These are calculated values, not measured ones: band gap, volume per atom and density for 15 crystals that contain barium, computed with rev-vdW-DF2 using VASP 6.6.1.

```
crystal    structure  band gap (eV)  volume per atom (Å³)  density (g/cm³)
BaSn2PbO6       Amm2          0.823                14.199              7.9
BaPbO2          Pma2          1.745                19.983              7.8
BaCdTeO         Cmcm          0.791                25.774              6.3
BaTiO3          P4mm          1.762                13.056              5.9
BaSnCO          P3m1          0.000                20.730              5.7
BaGaCuP2       I-4m2          0.000                20.467              5.4
Ba2CuAgO3         Cm          1.571                21.811              5.4
BaGa2H2        P-3m1          0.000                17.253              5.4
BaF2            Pnma          6.939                18.163              5.3
BaSe       rock salt          1.908                35.919              5.0
BaIBr           P3m1          3.709                45.622              4.2
BaInH2N        P-6m2          0.000                22.020              4.0
BaGeCl4       P4/nmm          2.911                26.730              3.6
BaLaC12       P4/mmm          0.000                14.928              3.3
BaP2H4O4        Ccce          4.960                13.267              3.0
```

BaTiO3 sits at the low end with a volume per atom of 13.056 Å³, and BaIBr at the high end with 45.622 Å³. There is no clear trend between the volume per atom and the density here. Density is mass per atom over volume per atom. In units of u and Å³, the ratio times 1.6605 is the density in g/cm³. A close match in volume per atom does not mean a close density. BaTiO3 and BaP2H4O4 have 13.056 Å³ and 13.267 Å³, but 5.9 g/cm³ and 3.0 g/cm³.

Calculations of this kind do not show whether all of these crystals can be made, and some of them exist only on paper.